# Crystals that contain yttrium: volume per atom and density

For 14 crystals that contain yttrium, the volume per atom and density given below were obtained from PBE calculations carried out in VASP. The mean atomic mass is included for reference. It is derived from the formula rather than from the calculations.

| crystal | structure | volume per atom (Å³) | mean atomic mass (u) | density (g/cm³) |
|---|---|---|---|---|
| Tb3YPb | Cmmm | 35.47 | 155 | 7.237 |
| Tb3YPb | P-62m | 42.93 | 155 | 5.979 |
| Y2Ir | P6/mmm | 21.25 | 123 | 9.638 |
| YSc2Pt2 | I4/mmm | 23.52 | 114 | 8.034 |
| La3Y2F | P4/mmm | 30.12 | 102 | 5.637 |
| CaYI3 | P6_3/mmc | 43.26 | 102 | 3.913 |
| Y3I | P6_3/mmc | 30.31 | 98 | 5.391 |
| GdYF | P-6m2 | 27.39 | 88 | 5.358 |
| LuY3O2 | P6/mmm | 37.00 | 79 | 3.543 |
| Y2P | R-3m | 27.47 | 70 | 4.207 |
| SrYN | P4_2/mmc | 26.20 | 64 | 4.025 |
| Ca2Y | R-3m | 38.00 | 56 | 2.463 |
| Y2SiO | P6/mmm | 22.53 | 55 | 4.089 |
| YB3 | Cu3Au type | 11.56 | 30 | 4.357 |

No crystal in the table exceeds the density of Y2Ir (9.638 g/cm³), and none falls below that of Ca2Y (2.463 g/cm³). A higher density is, for most entries, accompanied by a higher mean atomic mass. Compared with LuY3O2, YB3 combines a higher density (4.357 g/cm³ versus 3.543 g/cm³) with a lower mean atomic mass (30 u versus 79 u), contrary to the tendency stated above. LuY3O2 has heavier atoms than YB3 but is nonetheless less dense. The reason is the volume per atom, which is 37.00 Å³ for LuY3O2 and 11.56 Å³ for YB3. The larger volume more than compensates for the heavier atoms.